Band gap and static permittivity across crystals that contain oxygen

The table below holds calculated values of band gap and static permittivity for 13 crystals that contain oxygen. All of them come from r2SCAN runs in the unnamed plane-wave code.

```
crystal     structure  band gap (eV)  static relative permittivity
LaY3O6             Cm            4.5                          21.9
ZrO2             Pbca            4.4                          21.6
SrCaTi2O6          R3            4.1                          17.3
SrO         rock salt            3.8                          17.0
LiLaO2       P6_3/mmc            3.6                          14.3
Ba3Nb2ZnO9      P-3m1            3.4                          52.0
BaSr5O6         P-62m            3.3                          15.0
LaAgO2       P6_3/mmc            3.3                          11.5
MoPb2O5          C2/m            3.1                          20.1
BaSrO4           Cmmm            3.1                          18.5
TiO2             Pbca            2.7                          61.5
YScCO          P6_3mc            1.6                          21.0
KTaO2        P6_3/mmc            1.5                          10.7
```

Sorting by the static permittivity leaves the band gap without any clear pattern. KTaO2 shows the lowest static permittivity, 10.7, and TiO2 the highest, 61.5. These results say nothing about whether every crystal here can actually be made. Some are known only from calculations.